# Computed volume per atom and density of crystals of space group Imm2 that contain selenium

Calculated volume per atom and density of 9 crystals of space group Imm2 that contain selenium are collected in the table. All values were obtained with rev-vdW-DF2 in CP2K 2026.2.

| crystal | volume per atom (Å³) | density (g/cm³) |
|---|---|---|
| BiSbTe2Se | 32.0 | 6.9 |
| TaW3Se2S6 | 19.1 | 7.8 |
| Nb2WMoSe8 | 21.8 | 7.0 |
| W3MoSe2S6 | 18.9 | 7.3 |
| SbAsTe2Se | 28.6 | 6.2 |
| GeBi2Te2Se2 | 32.4 | 6.6 |
| Cd2HgTe2Se | 34.2 | 6.1 |
| VW3Se2S6 | 18.5 | 7.1 |
| TiW3Se2S6 | 19.0 | 6.9 |

The density spans from 6.1 g/cm³ for Cd2HgTe2Se to 7.8 g/cm³ for TaW3Se2S6. The density mostly decreases as the volume per atom increases. The trend does not hold for TaW3Se2S6 and VW3Se2S6. Although the volume per atom of TaW3Se2S6 is larger (19.1 Å³ compared with 18.5 Å³), its density is higher, at 7.8 g/cm³ against 7.1 g/cm³. Despite occupying more volume per atom, TaW3Se2S6 has the higher density. Its atoms are heavier on average, at 90.2 u compared with 79.4 u for VW3Se2S6. Separating the 4 crystals that contain tellurium from the rest gives a mean density of 6.5 g/cm³ for this group and 7.2 g/cm³ for the remainder.